Work function and density of states near the Fermi level in films with (001) faces

Using r2SCAN as implemented in the unnamed code, the work function and density of states near the Fermi level were computed for 15 films with (001) faces. The table summarizes these values. The crystal structures were relaxed beforehand with a different method, PBEsol.

```
crystal,crystal structure,film,work function (eV),DOS within 0.2 eV of the Fermi level (states/eV per atom)
SrVPbO4(001),–,"13 Å, Pb at the surface",3.00,0.36
Mg2Hg3Pb(001),–,"14 Å, Pb at the surface",3.68,0.31
Nb2VSi6(001),C222,13.0 Å,3.83,0.65
PtBi2(001),Pa-3,13.4 Å,3.94,0.36
AlNi4Ge3(001),–,"12 Å, Al at the surface",3.96,0.30
TiSe(001),Pnma,12.3 Å,3.96,1.06
In5Ag2(001),C2/m,21.3 Å,4.04,0.40
Ni4SiGe3(001),–,"12 Å, Si at the surface",4.34,0.40
LuNi4P2(001),P4_2/mnm,7.1 Å,4.44,0.82
Ni3Sn2Sb2(001),C2/m,15.3 Å,4.48,0.47
CoNiSi2(001),P2_1,8.8 Å,4.75,0.47
HfTiSi4(001),C2/m,19.2 Å,4.75,0.26
CuAsS(001),Pnma,5.4 Å,4.81,0.28
FeCo(001),Imma,15.9 Å,4.91,0.51
FeCo2(001),–,"8 Å, Fe at the surface",5.03,0.82
```

The work function ranges from 3.00 eV for SrVPbO4(001) to 5.03 eV for FeCo2(001). No clear connection between the work function and the density of states near the Fermi level can be seen among these crystals. Although LuNi4P2(001) and Ni3Sn2Sb2(001) are almost equal in work function, at 4.44 eV and 4.48 eV, their density of states near the Fermi level differs markedly: 0.82 states/eV per atom against 0.47 states/eV per atom. If the table is divided into the 3 crystals that contain cobalt and the others, the mean work function of the two groups is 4.90 eV and 4.10 eV respectively.